### Computed band gap, maximum atomic spin moment and shear modulus of selected crystals that contain gadolinium

Using PBEsol as implemented in the unnamed plane-wave code, the band gap, maximum atomic spin moment and shear modulus of 11 crystals that contain gadolinium were calculated. The results are shown below.

| crystal | band gap (eV) | max. spin moment of an atom (μB) | shear modulus (GPa) |
|---|---|---|---|
| Gd4BiSbN4 (P4/mmm) | 0.0 | 6.72 | 18.42 |
| GdAg (CsCl type) | 0.0 | 7.01 | 25.61 |
| Gd3GaO6 (Cm) | 2.4 | 6.83 | 26.12 |
| Gd2BiN (P4/nmm) | 0.0 | 6.90 | 33.24 |
| Gd4BiSbO4 (P4/mmm) | 0.0 | 6.83 | 36.21 |
| Gd3GaO6 (R3) | 3.1 | 6.86 | 54.18 |
| Gd2O3 (R-3c) | 3.1 | 6.77 | 56.10 |
| GdGa3O6 (C2/m) | 2.3 | 6.85 | 59.33 |
| GdGaO3 (R3c) | 3.2 | 6.86 | 72.03 |
| GdScO3 (Pnma) | 3.3 | 6.77 | 84.92 |
| GdYSc2O6 (Pmn2_1) | 3.4 | 6.85 | 85.50 |

The shear modulus ranges from 18.42 GPa for Gd4BiSbN4 to 85.50 GPa for GdYSc2O6. Where the shear modulus is higher, the band gap is mostly larger as well.

Gd4BiSbO4 goes against this trend. Its shear modulus is higher than that of Gd3GaO6 (Cm), 36.21 GPa against 26.12 GPa. Yet its band gap is smaller, 0.0 eV against 2.4 eV. GdGa3O6 and Gd3GaO6 (R3) form a further exception. The shear modulus of GdGa3O6 is higher (59.33 GPa versus 54.18 GPa), while its band gap (2.3 eV) is smaller than that of Gd3GaO6 (R3) (3.1 eV).

The calculations say nothing about whether all of these crystals can be made. A number of them are known only in theory.